The minimum optical phonon frequency and shear modulus shown here were obtained from PET-OMat-S calculations in UPET for 13 crystals of space group P4/mmm that contain selenium.

```
crystal	min. optical phonon at Γ (cm⁻¹)	shear modulus (GPa)
HfCdSeO2	-226	49.83
CdSnSeO2	-182	41.43
TeSeO2	-164	38.39
Ge2SeS	-140	34.34
GePbTeSe	-134	23.45
GePb3Se4	-121	23.91
AlPbAsSe	-112	28.10
Zn2Ge2Te3Se	-101	27.59
PtGeTeSe	-86	32.32
Mg3CdTe3Se	-75	30.46
ZrVSe4	-47	8.97
Zn3PtTeSe3	-44	32.02
K3BaSe2I	-29	7.74
```

The minimum optical phonon frequency ranged from −226 cm⁻¹ for HfCdSeO2 to −29 cm⁻¹ for K3BaSe2I. I found that a higher minimum optical phonon frequency usually went together with a lower shear modulus. This did not hold for Zn3PtTeSe3 and GePbTeSe. The minimum optical phonon frequency of Zn3PtTeSe3 was higher, −44 cm⁻¹ against −134 cm⁻¹, yet its shear modulus was higher, 32.02 GPa against 23.45 GPa. PtGeTeSe and GePb3Se4 likewise went against the tendency. In our results PtGeTeSe showed the higher minimum optical phonon frequency (−86 cm⁻¹ versus −121 cm⁻¹) together with a higher shear modulus (32.32 GPa versus 23.91 GPa). For the 3 crystals that contain oxygen, the mean minimum optical phonon frequency came to −191 cm⁻¹, compared with −89 cm⁻¹ for all the others. We reported imaginary phonon frequencies as negative numbers in the table. Where one appeared, the structure was not stable in this form.